This entry collects 13 crystals that contain tellurium. For each one, the formation energy and effective electron mass were calculated with rev-vdW-DF2, and the runs were done in VASP 6.6.1.

| crystal | formation energy (eV/atom) | electron mass (mₑ) |
|---|---|---|
| Sb2TeSe4 (C2/m) | -0.105 | 0.179 |
| Ge3Te2Se (P3m1) | -0.147 | 0.302 |
| Bi2TeSe2 (R-3m) | -0.305 | 0.116 |
| Bi6Te3Se4S2 (P-1) | -0.313 | 0.130 |
| AlInTe2 (P-6m2) | -0.318 | 0.312 |
| Sn2Pb2Te3Se (Pm) | -0.344 | 0.188 |
| Mo2Te3Se (Pmm2) | -0.350 | 0.573 |
| Ge2Sn2TeS3 (Pm) | -0.356 | 0.382 |
| Sn8TeSe5S2 (Pm) | -0.472 | 0.191 |
| W2TeSe2S (Cm) | -0.504 | 0.493 |
| W3MoTe3SeS4 (Pm) | -0.580 | 0.541 |
| W3TeSe2S3 (Cm) | -0.650 | 0.599 |
| Hg4TeSO8 (P2) | -0.824 | 0.330 |

- The effective electron mass spans a range from 0.116 mₑ for Bi2TeSe2 up to 0.599 mₑ for W3TeSe2S3, which mark the smallest and largest values in the set.
- There is a general tendency for a larger effective electron mass to go with a lower formation energy. Do not expect it to hold for every pair.
- Mo2Te3Se runs against this trend. Its effective electron mass is larger than that of Hg4TeSO8 (0.573 mₑ against 0.330 mₑ), yet its formation energy is higher (-0.350 eV/atom against -0.824 eV/atom).
- If you separate out the 3 crystals that contain tungsten, their mean effective electron mass comes to 0.544 mₑ. The remaining crystals have a mean of 0.270 mₑ.

Not every crystal here has been made, and these calculations cannot tell which ones can be. Some exist only on paper.